**Worked example: effective hole mass and formation energy of crystals that contain arsenic**

The effective hole mass and formation energy of 12 crystals that contain arsenic appear in the table that follows. They come from calculations with PBEsol, carried out in GPAW 26.7.0. The mean atomic mass column is obtained from the formula alone, not from the computed results.

| crystal | structure | hole mass (mₑ) | formation energy (eV/atom) | mean atomic mass (u) |
|---|---|---|---|---|
| Al3InSb2As2 | Fmm2 | 0.139 | -0.2145 | 73.64 |
| Ga3As2P | I-4m2 | 0.112 | -0.3252 | 65.00 |
| Al2In3As2P3 | Cm | 0.179 | -0.3268 | 64.12 |
| Al4Sb2AsP | Cm | 0.214 | -0.2807 | 57.17 |
| GaAl3As4 | Cc | 0.192 | -0.3988 | 56.29 |
| Lu2VAsO8 | I-4m2 | 5.658 | -2.6763 | 50.32 |
| AlCuAsCl | R3m | 0.329 | -0.4101 | 50.23 |
| Al8Sb3AsP4 | R3m | 0.234 | -0.3195 | 48.75 |
| Al3As2P | Cc | 0.272 | -0.4781 | 43.63 |
| CaBe2As2 | P-3m1 | 0.216 | -0.6327 | 41.59 |
| YAs3O8 | Cm | 2.014 | -1.6013 | 36.81 |
| Na6AsPS8 | P-4 | 0.972 | -0.8474 | 31.27 |

The formation energy is highest for Al3InSb2As2 (-0.2145 eV/atom) and lowest for Lu2VAsO8 (-2.6763 eV/atom). Crystals with a larger effective hole mass tend, on the whole, to have a lower formation energy. Compare Al8Sb3AsP4 with GaAl3As4: Al8Sb3AsP4 has the larger effective hole mass, 0.234 mₑ as against 0.192 mₑ, and yet its formation energy (-0.3195 eV/atom) is higher than that of GaAl3As4 (-0.3988 eV/atom).